# Computed band gap, mean nearest-neighbour distance, effective hole mass and layer spacing for sheets that contain selenium

Calculations with r2SCAN+D3(BJ) in the unnamed code give the band gap, mean nearest-neighbour distance, effective hole mass and layer spacing of 7 sheets that contain selenium, collected in the table.

```
crystal	form	band gap (eV)	mean nearest-neighbour distance (Å)	hole mass (mₑ)	layer spacing (Å)
Sn3Se5S	4 layers	1.0	2.66	0.4	6.21
GaInTeSe	3 layers	1.0	2.63	2.0	8.47
Sn4Se7S	2 layers	1.1	2.67	0.4	6.23
Mo2SeS3	2 layers	1.0	2.42	1.2	6.29
ScSiSe3	4 layers	1.5	2.37	4.7	6.64
SiSeS	3 layers	0.5	2.37	0.4	6.01
Th2SeS5	2 layers	1.9	2.51	0.8	9.30
```

The largest layer spacing belongs to Th2SeS5 (9.30 Å), the smallest to SiSeS (6.01 Å). Crystals with a larger effective hole mass tend to have a larger layer spacing as well. Compared with Th2SeS5, ScSiSe3 has a larger effective hole mass, 4.7 mₑ against 0.8 mₑ, and nevertheless a smaller layer spacing, 6.64 Å against 9.30 Å.